## Calculated volume per atom, elastic constant C13 and elastic constant C33 of crystals that contain gadolinium

The table below lists the volume per atom, elastic constant C13 and elastic constant C33 of 11 crystals that contain gadolinium, all of which I calculated with SevenNet-0 in SevenNet 0.13.0.

```
crystal     structure  volume per atom (Å³)  C13 (GPa)  C33 (GPa)
Gd2AuSn4        P-4m2                 26.91       49.8       65.6
Gd2GaAu2As      P-6m2                 22.08       68.2       82.8
GdMn2AlAs        I4mm                 16.75       65.5      130.8
GdScO3           P3m1                 12.98       79.2      134.7
GdPtBi       P4_2/mmc                 26.70       72.0      139.0
GdGaO3            R3c                 11.78       74.9      139.4
Gd2CuS4        I4/mmm                 20.68       60.4      160.6
SrGdCu10       P6/mmm                 15.55       74.7      165.4
GdLuO3           P3m1                 13.60       99.1      172.8
LaGdAs2O8       I-4m2                 14.74       82.8      261.5
LaGdP2O8        I-4m2                 13.39       86.0      302.4
```

In general I found that a higher elastic constant C33 goes together with a higher elastic constant C13, but not in every case. I noticed at least one case that does not fit. With 160.6 GPa, the elastic constant C33 of Gd2CuS4 is higher than the 134.7 GPa of GdScO3, but the elastic constant C13 of Gd2CuS4 is lower, at 60.4 GPa against 79.2 GPa. At the top of the range for elastic constant C33 is LaGdP2O8 with 302.4 GPa, and at the bottom is Gd2AuSn4 with 65.6 GPa.